### Volume per atom and bulk modulus across crystals that contain tin

Here we have 11 crystals that contain tin, and for each one the table lists the volume per atom and bulk modulus, all calculated with SevenNet-l3i5 in SevenNet.

```
crystal     structure  volume per atom (Å³)  bulk modulus (GPa)
CuAgSn2          Pmma                 21.63               62.95
Li4Mg2SnPb       R-3m                 19.18               34.93
IrSnO4           Cmmm                 11.90              210.64
Mg2SiSnN4          C2                 12.51              141.03
InAg9SnSb        P4mm                 19.55               76.57
HfGeSn2O8        Immm                 11.97              183.73
Ge7Sn3           Imm2                 26.95               54.24
Li2Sn2C3          R3m                 14.06               82.58
Sr2HfSnN4        C2/m                 14.58              137.16
Si2SnC3          P3m1                 12.72              148.88
Si9Sn           I-4m2                 21.78               78.51
```

If we look down the volume per atom column, Ge7Sn3 has the largest volume per atom, 26.95 Å³, while IrSnO4 has the smallest volume per atom, 11.90 Å³. As a rough rule in this table, a higher bulk modulus goes along with a smaller volume per atom, with some exceptions. Take Si9Sn and Li4Mg2SnPb, though. The bulk modulus of Si9Sn is higher, 78.51 GPa to 34.93 GPa, but its volume per atom, at 21.78 Å³, is larger than the 19.18 Å³ of Li4Mg2SnPb.